Calculated distance to the site's neighbours, substitution energy and change in volume per atom of mercury-doped crystals

Calculated with PBE in the unnamed plane-wave code, the distance to the site's neighbours, substitution energy and change in volume per atom of 16 mercury-doped crystals are set out below.

| crystal | crystal structure | defect | mean distance to neighbours (Å) | substitution energy (eV) | change in volume (%) |
|---|---|---|---|---|---|
| In4Sb3As | P-43m | Hg-doped, cell of 32 atoms | 2.80 | 0.699 | -0.369 |
| InBO3 | R-3c | Hg-doped, cell of 40 atoms | 2.03 | 9.448 | 4.567 |
| InCoCuSb | Pmn2_1 | Hg-doped, cell of 32 atoms | 2.69 | 0.635 | 0.112 |
| Li2ZrTeO6 | R3 | Hg-doped, cell of 40 atoms | 2.18 | 5.256 | 4.296 |
| Li2TaNbO6 | R3 | Hg-doped, cell of 40 atoms | 2.52 | 5.891 | 3.858 |
| Ga4In2Sb5P | Pm | Hg-doped, cell of 24 atoms | 2.78 | 0.591 | -0.616 |
| Al2GaInO6 | Cm | Hg-doped, cell of 30 atoms | 2.31 | 7.837 | 5.292 |
| Ca2In2O5 | Ima2 | Hg-doped, cell of 36 atoms | 2.30 | 3.724 | 0.804 |
| Ga2MoO6 | P4_2/mnm | Hg-doped, cell of 36 atoms | 2.23 | 5.528 | 3.218 |
| ScGaInSb3 | I4mm | Hg-doped, cell of 30 atoms | 3.05 | 0.372 | -0.440 |
| Sc3InN4 | Pmm2 | Hg-doped, +2% biaxial strain in the (001) plane, cell of 32 atoms | 2.37 | 6.995 | 0.887 |
| ScAl2In3N6 | P31m | Hg-doped, cell of 36 atoms | 2.27 | 3.324 | 0.424 |
| Al2Ga3InN6 | P-4m2 | Hg-doped, cell of 48 atoms | 2.25 | 2.924 | 0.328 |
| Al3In2CuO8 | Cm | Hg-doped, cell of 28 atoms | 2.37 | 2.646 | 0.532 |
| AlGa2N3 | P6_3mc | Hg-doped, cell of 36 atoms | 2.23 | 5.066 | 2.297 |
| Ag3Br2Cl | P-3m1 | Hg-doped, cell of 24 atoms | 3.03 | 0.518 | 1.823 |

There is a general tendency for a larger change in volume per atom to be accompanied by a higher substitution energy. The tendency does not hold for Hg-doped Ag3Br2Cl and Hg-doped Al2Ga3InN6. Here the crystal with the larger change in volume per atom, Hg-doped Ag3Br2Cl (1.823 % against 0.328 %), has the lower substitution energy (0.518 eV against 2.924 eV). For the 4 crystals that contain antimony, the substitution energy averages 0.574 eV. The remaining entries average 4.930 eV.

The defects are neutral, and their energies are for atoms exchanged with the pure elements.